# Computed minimum direct gap and mean nearest-neighbour distance for a set of crystals that contain silicon

This table collects the minimum direct gap and mean nearest-neighbour distance of 9 crystals that contain silicon. The values come from SCAN calculations carried out in VASP. The mean atomic mass follows directly from each formula and is not a calculated quantity.

\begin{tabular}{lrrr}
\hline
crystal & minimum direct gap (eV) & mean nearest-neighbour distance (Å) & mean atomic mass (u) \\
\hline
SiO2 (fluorite) & 2.62 & 1.96 & 20 \\
CaSiN2 (I-42d) & 4.68 & 1.92 & 24 \\
Si13Sn (R3) & 1.66 & 2.36 & 35 \\
Si3Ge (P-3m1) & 1.01 & 2.36 & 39 \\
HfSiO4 (F-43m) & 5.33 & 1.67 & 45 \\
SiGe (R-3m) & 0.72 & 2.39 & 50 \\
Si3Ge5 (P-43m) & 0.69 & 2.41 & 56 \\
Si2Sn (I4\_1/amd) & 0.31 & 2.46 & 58 \\
SiSn (P-6m2) & 0.35 & 2.48 & 73 \\
\hline
\end{tabular}

The minimum direct gap and the mean nearest-neighbour distance broadly move in opposite directions across the table. The trend does not hold for SiSn against Si2Sn. Although SiSn has a larger minimum direct gap, 0.35 eV compared with 0.31 eV, its mean nearest-neighbour distance of 2.48 Å is larger than the 2.46 Å of Si2Sn.